The table below gives the band gaps of 10 crystals of space group P3m1, calculated with rSCAN in Quantum ESPRESSO. The crystal structures were relaxed beforehand with a different method, r2SCAN. The mean atomic mass in the table is not a calculated result. It follows directly from the chemical formula. A word of caution: whether all of these crystals can be made is not something these calculations reveal. Some exist only on paper.

| crystal | band gap (eV) | mean atomic mass (u) |
|---|---|---|
| AlBN2 | 4.24 | 16 |
| B2PN | 0.74 | 17 |
| Al5BN6 | 4.47 | 19 |
| ScBN2 | 1.67 | 21 |
| Al2PN | 0.00 | 25 |
| Sc5BN6 | 1.60 | 27 |
| ZrCuN2 | 0.00 | 46 |
| TiNb2MoN4 | 0.00 | 48 |
| NbMoSiC | 0.00 | 57 |
| TaW2Mo2C5 | 0.00 | 80 |

The mean band gap is 2.54 eV for the 5 crystals that contain boron and 0.00 eV for all the others. A higher mean atomic mass usually goes with a smaller band gap in this table. This is a tendency, and it has exceptions. The tendency does not hold everywhere. Take ScBN2 and B2PN: ScBN2 has the higher mean atomic mass, 21 u against 17 u, but its band gap of 1.67 eV is larger than the 0.74 eV of B2PN.